We ran PBEsol calculations in Quantum ESPRESSO 7.5 for 17 films that contain tellurium. The table shows the resulting minimum direct gap and surface energy.

```
crystal	crystal structure	film	minimum direct gap (eV)	surface energy (J/m²)
Ca2Ge2Te3Se3(010)	Cm	7.2 Å	0.5	0.267
Pb4TeSe3(100)	C2/m	21.4 Å	0.5	0.496
HgTe(100)	zinc blende	9.2 Å	0.6	0.172
Bi3SbTe5Se(010)	Cm	8.6 Å	0.7	0.418
SnPbTe2(110)	P4/mmm	6.4 Å	0.7	0.187
LiAuTe4(010)	P2/c	8.8 Å	0.9	0.288
Pb2TeSe(11-20)	R-3m	8.9 Å	0.9	0.344
Sb2Te2Se(010)	C2/m	4.2 Å	1.2	0.247
MgHg4Te5(100)	I-4m2	4.6 Å	1.3	0.181
ZnCd4Te4Se(11-20)	R3m	8.9 Å	1.4	0.260
CdTe(110)	zinc blende	9.2 Å	1.4	0.264
CaTe(001)	rock salt	18.9 Å	1.5	0.357
Zn6Te5Se(100)	C2	12.7 Å	1.6	0.328
MgHgTeSe(11-20)	R3m	4.4 Å	1.8	0.235
Zn2TeSe(100)	Pmn2_1	8.3 Å	2.1	0.286
Y2TeO6(10-11)	R-3	9.8 Å	2.9	0.759
MgTe(11-20)	wurtzite	4.6 Å	3.0	0.312
```

For the 3 crystals that contain magnesium, the minimum direct gap averages 2.0 eV. The remaining crystals average 1.2 eV. In this set, the surface energy does not follow the minimum direct gap in any clear way.